### Computed density of states near the Fermi level and formation energy for a set of crystals that contain tungsten

The table lists the density of states near the Fermi level and formation energy of 8 crystals that contain tungsten, calculated with LDA in Quantum ESPRESSO 7.5. Mean atomic mass is determined by the formula and was not calculated.

| crystal | structure | mean atomic mass (u) | DOS within 0.2 eV of the Fermi level (states/eV per atom) | formation energy (eV/atom) |
|---|---|---|---|---|
| TiWO5 | Amm2 | 44.5 | 0.1 | -2.756 |
| WMo2C3 | P-6m2 | 68.6 | 0.2 | -0.232 |
| VWSi2 | Pmmm | 72.7 | 0.7 | -0.145 |
| VW2N3 | P-6m2 | 76.8 | 0.5 | -0.923 |
| WMoN2 | Pnnm | 77.0 | 0.4 | -0.747 |
| Au4WO4 | I4/mmm | 115.1 | 0.4 | -0.512 |
| TaCuWMo3 | R3m | 119.4 | 0.7 | 0.182 |
| Nb2W3Mo2 | C2/m | 132.7 | 0.5 | -0.072 |

The density of states near the Fermi level and the formation energy broadly increase together across the table. VW2N3 and WMo2C3 depart from this. VW2N3 has the higher density of states near the Fermi level (0.5 states/eV per atom against 0.2 states/eV per atom), yet its formation energy is lower (-0.923 eV/atom against -0.232 eV/atom).